## Results for crystals that contain lutetium: band gaps

Calculated band gaps are given for 18 crystals that contain lutetium. The calculations used MS2 and were run in VASP. The crystal structures had been relaxed with PBE before these calculations. Unlike the other columns, the mean atomic mass is obtained from the formula and not computed.

| crystal | structure | band gap (eV) | mean atomic mass (u) |
|---|---|---|---|
| LaLuAl2O6 | R32 | 5.3 | 46.38 |
| LuYSi2O7 | C2 | 5.1 | 39.28 |
| LuY3O6 | R3 | 4.6 | 53.77 |
| LuAlO3 | I4/mcm | 4.3 | 49.99 |
| La2LuYO6 | Pm | 4.1 | 63.77 |
| Lu4Al3GaO12 | R3 | 4.1 | 52.13 |
| LuYO3 | P6_3/mmc | 3.5 | 62.37 |
| Lu2ScAlO6 | P4/mmm | 2.7 | 51.79 |
| La2LuAlO6 | P4/mmm | 2.4 | 57.58 |
| LuTaPb2O6 | R3 | 1.8 | 86.63 |
| LuY3N4 | Pm-3m | 0.4 | 62.21 |
| LuN | rock salt | 0.3 | 94.49 |
| Lu2ScTl9 | P-3m1 | 0.0 | 186.19 |
| Lu2Zn17 | R-3m | 0.0 | 76.92 |
| LuCrFeO4 | R3m | 0.0 | 49.54 |
| Lu2ScIn9 | P-3m1 | 0.0 | 119.02 |
| LuAl2 | cubic Laves | 0.0 | 76.31 |
| LuNi2Si2 | I4/mmm | 0.0 | 69.71 |

With almost equal mean atomic masses, 62.37 u for LuYO3 and 62.21 u for LuY3N4, the two crystals differ clearly in band gap, at 3.5 eV and 0.4 eV. In general, the band gap is smaller where the mean atomic mass is higher. The relation is a tendency, not a rule.

La2LuYO6 and LuCrFeO4 do not follow this tendency. La2LuYO6 has the higher mean atomic mass (63.77 u against 49.54 u), but its band gap (4.1 eV) is larger than that of LuCrFeO4 (0.0 eV). Splitting the table by whether the crystals contain oxygen gives mean band gaps of 3.4 eV for those 11 crystals and 0.1 eV for the others.